Maximum zone-centre phonon frequency without LO shift, Debye temperature and bulk modulus across crystals of four elements

The values in this table are maximum zone-centre phonon frequency without LO shift, Debye temperature and bulk modulus for 6 crystals of four elements, calculated in the unnamed code at the PBEsol level.

| crystal | structure | max. phonon at Γ, no LO shift (cm⁻¹) | elastic Debye temperature (K) | bulk modulus (GPa) |
|---|---|---|---|---|
| TaMoCN | Pmm2 | 683.71 | 694 | 363.82 |
| TaWMoP3 | P3m1 | 439.45 | 492 | 235.69 |
| CdCu2SiTe4 | Aem2 | 334.29 | 191 | 52.55 |
| Sc3Al3Ga2Ni | P-62m | 372.33 | 535 | 104.17 |
| AlGa2In3As6 | P3m1 | 350.61 | 274 | 60.99 |
| Mg3Hg3Te4Se2 | P3m1 | 279.72 | 158 | 41.34 |

Of all the entries, TaMoCN comes out with the highest maximum zone-centre phonon frequency without LO shift (683.71 cm⁻¹) and Mg3Hg3Te4Se2 with the lowest (279.72 cm⁻¹). There is no exception here: the sequence by bulk modulus matches the sequence by maximum zone-centre phonon frequency without LO shift entry for entry.